### Calculated densities of states near the Fermi level of crystals that contain niobium

The following table contains the densities of states near the Fermi level of 9 crystals that contain niobium. These values were obtained by calculation with PBEsol, run in FLEUR. Unlike the other columns, the mean atomic mass was taken from the formula rather than calculated.

```
crystal,DOS within 0.2 eV of the Fermi level (states/eV per atom),mean atomic mass (u)
Ti2NbC3 (P-3m1),0.276,37.45
Sr2TiNbO6 (P4/mmm),0.207,41.20
Zr2NbCN2 (Imm2),0.330,52.56
HfTiNb2N4 (Pmm2),0.426,58.52
Ti3Nb (I4/mmm),1.597,59.13
ZrTaNb2N4 (R-3m),0.393,64.25
Zr2NbRu3Si3 (Amm2),0.604,73.65
Nb3In (Pm-3n),1.560,98.38
NbWSe4 (Cmmm),0.689,98.77
```

The mean atomic mass and the density of states near the Fermi level generally rose together: a higher mean atomic mass mostly went with a higher density of states near the Fermi level. One exception was Zr2NbRu3Si3, whose mean atomic mass of 73.65 u was higher than the 59.13 u of Ti3Nb, while its density of states near the Fermi level, 0.604 states/eV per atom, was lower than that of Ti3Nb, 1.597 states/eV per atom.